For this exercise we computed the change in volume per atom and distance to the site's neighbours of 8 point defects in crystals that contain gold with HISS, using the unnamed code, and collected the results in the following table.

| crystal | crystal structure | defect | change in volume (%) | mean distance to neighbours (Å) |
|---|---|---|---|---|
| Ta3Au | Pm-3n | V-doped, cell of 32 atoms | -0.536 | 3.012 |
| Au2PdSn3 | R-3c | 16.7% Ga | -2.771 | 2.689 |
| AuSn | NiAs type | V-doped, cell of 32 atoms | -0.561 | 2.838 |
| Cu3Au | Cu3Au type | Ni-doped, cell of 32 atoms | -1.935 | 2.582 |
| K2AuBr4 | P4/mmm | Rb-doped, cell of 28 atoms | 1.270 | 3.507 |
| Au5Sn | R32 | Sb-doped, cell of 24 atoms | 2.204 | 3.031 |
| CaAl8Au4Si | P4mm | Pt-doped, cell of 28 atoms | -0.555 | 2.496 |
| AgAu3 | I4/mmm | Li-doped, cell of 32 atoms | -0.591 | 2.884 |

As for the distance to the site's neighbours, the two ends of the range are marked by Rb-doped K2AuBr4 with 3.507 Å and by Pt-doped CaAl8Au4Si with 2.496 Å. There is a general tendency in the table for the distance to the site's neighbours to increase as the change in volume per atom increases. Not every pair follows the trend. Compare Pt-doped CaAl8Au4Si and Au2PdSn3 with 16.7% Ga: the change in volume per atom is -0.555 % for Pt-doped CaAl8Au4Si and -2.771 % for Au2PdSn3 with 16.7% Ga, while the distance to the site's neighbours is 2.496 Å and 2.689 Å, so here the distance to the site's neighbours is smaller for the crystal whose change in volume per atom is larger.